Below are 10 crystals of two elements with their mean nearest-neighbour distance and density of states near the Fermi level, each calculated with PBE using CP2K 2026.2.

| crystal | mean nearest-neighbour distance (Å) | DOS within 0.2 eV of the Fermi level (states/eV per atom) |
|---|---|---|
| SiC (NiAs type) | 2.035 | 0.113 |
| AlP (NiAs type) | 2.532 | 0.161 |
| ZnPt (P4/mmm) | 2.699 | 0.230 |
| HfP (rock salt) | 2.615 | 0.414 |
| CuS (rock salt) | 2.449 | 0.534 |
| NiGe (zinc blende) | 2.313 | 0.550 |
| PtTe (WC type) | 2.862 | 0.674 |
| TaSi2 (fluorite) | 2.622 | 0.745 |
| ZrPd (CsCl type) | 2.904 | 1.167 |
| YTe (WC type) | 3.119 | 1.327 |

The highest density of states near the Fermi level belongs to YTe, the lowest to SiC. The mean nearest-neighbour distance tends to be larger where the density of states near the Fermi level is higher. NiGe runs against this: its density of states near the Fermi level is higher than that of ZnPt (0.550 states/eV per atom against 0.230 states/eV per atom), but its mean nearest-neighbour distance is smaller (2.313 Å against 2.699 Å).